**Work function, mean nearest-neighbour distance and surface energy in a set of films with (110) faces that contain copper**

This table holds calculated work function, mean nearest-neighbour distance and surface energy for 10 films with (110) faces that contain copper. The method was PBEsol, run in GPAW.

```
crystal        crystal structure    film  work function (eV)  mean nearest-neighbour distance (Å)  surface energy (J/m²)
Zr2Cu(110)                I4/mmm   6.8 Å                 3.9                                2.722                    1.9
Al4Cu(110)                  Immm   9.0 Å                 4.0                                2.681                    0.9
MgCuBi(110)         half-Heusler   6.7 Å                 4.2                                2.667                    0.8
CuSn4(110)                  Ccce   8.3 Å                 4.1                                2.654                    0.5
MgCuSn(110)         half-Heusler   8.7 Å                 4.3                                2.623                    1.0
AlCu2Au(110)                Pmmm   8.8 Å                 4.9                                2.581                    1.1
AlGaCu(110)         half-Heusler  12.2 Å                 4.5                                2.483                    1.3
Al2Cu(110)          antifluorite   4.1 Å                 4.5                                2.464                    1.4
CoCu3(110)                P4/mmm   5.2 Å                 4.7                                2.448                    2.0
AlCo2Cu2(110)               Imm2   6.2 Å                 4.8                                2.426                    1.8
```

On the whole, a crystal with a larger mean nearest-neighbour distance has a smaller work function. This is a tendency, not a law. Compare AlCu2Au(110) and Al2Cu(110). AlCu2Au(110) has the larger mean nearest-neighbour distance, 2.581 Å against 2.464 Å. But its work function, 4.9 eV, is larger than the 4.5 eV of Al2Cu(110). The largest work function belongs to AlCu2Au(110), with 4.9 eV. The smallest work function belongs to Zr2Cu(110), with 3.9 eV.